This table gives calculated maximum atomic spin moment and maximum gap near the Fermi level for 9 point defects in crystals that contain tantalum. The calculations used HSE06 and were run in VASP 6.6.1. Before the calculations, each structure was relaxed with r2SCAN.

| crystal | crystal structure | defect | max. spin moment of an atom (μB) | max. gap near the Fermi level (eV) |
|---|---|---|---|---|
| TaNbO5 | P2_1/m | 10% N | 0.57 | 0.46 |
| TaCr3Ag2S8 | R-3m | S vacancy (next to 1 Ag and 3 Cr), cell of 27 atoms | 3.13 | 1.01 |
| MgTa2O6 | P4_2/mnm | Ru-doped, cell of 36 atoms | 2.17 | 2.48 |
| LiTaO3 | R3c | Al-doped, cell of 40 atoms | 0.53 | 2.77 |
| LaTaO4 | P2_1/c | W-doped, cell of 24 atoms | 0.73 | 2.93 |
| Ta2O5 | Cmmm | 25% Sn | 0.19 | 3.11 |
| CaTaAlO5 | C2/c | Ge-doped, cell of 32 atoms | 0.25 | 4.96 |
| LuScTa2O8 | P2 | Zr-doped, cell of 24 atoms | 0.30 | 5.27 |
| YScTa2O8 | P2 | Li interstitial, cell of 25 atoms | 0.20 | 5.33 |

The range of maximum gap near the Fermi level runs from 0.46 eV for TaNbO5 with 10% N up to 5.33 eV for the Li interstitial in YScTa2O8. Where the maximum atomic spin moment is larger, the maximum gap near the Fermi level is usually smaller. Ru-doped MgTa2O6 and TaNbO5 with 10% N are an exception. Ru-doped MgTa2O6 has a larger maximum atomic spin moment than TaNbO5 with 10% N (2.17 μB and 0.57 μB), but a larger maximum gap near the Fermi level (2.48 eV and 0.46 eV).